The calculations used PBEsol as implemented in VASP. They were carried out for 8 point defects in crystals that contain aluminium. The table gives the resulting outward shift of the neighbours and maximum shift of a host atom.

```
crystal    crystal structure                                                                                     defect  mean outward shift of neighbours (Å)  max. shift of a host atom (Å)
Al6Ga                   C2/m                               Ga-on-Al antisite (next to 10 Al and 2 Ga), cell of 35 atoms                                 0.009                          0.019
AlIr               CsCl type                                                        Al-on-Ir antisite, cell of 32 atoms                                 0.044                          0.049
NaAlSi                P4/nmm                                                               Na vacancy, cell of 23 atoms                                −0.051                          0.123
La2AlFeO6                R-3                                                               Fe vacancy, cell of 39 atoms                                 0.104                          0.152
Al2GaN3                 P3m1                                                 Al vacancy (site 2 of 2), cell of 23 atoms                                 0.227                          0.230
AlBN2                    R3m                                         N vacancy (next to 1 Al and 3 B), cell of 27 atoms                                 0.124                          0.341
AlGaPN                  P3m1                                                          P-on-N antisite, cell of 36 atoms                                 0.288                          0.342
Al3InAsN3               P3m1  As-on-Al antisite (next to 1 N), +3% biaxial strain in the (0001) plane, cell of 32 atoms                                 1.235                          1.235
```

Crystals with a larger outward shift of the neighbours mostly have a larger maximum shift of a host atom as well. An exception appears with the Ga-on-Al antisite in Al6Ga and the Na vacancy in NaAlSi. With 0.009 Å, the Ga-on-Al antisite in Al6Ga has the larger outward shift of the neighbours, while the Na vacancy in NaAlSi has −0.051 Å. The maximum shift of a host atom of the Ga-on-Al antisite in Al6Ga, 0.019 Å, is smaller than the 0.123 Å of the Na vacancy in NaAlSi.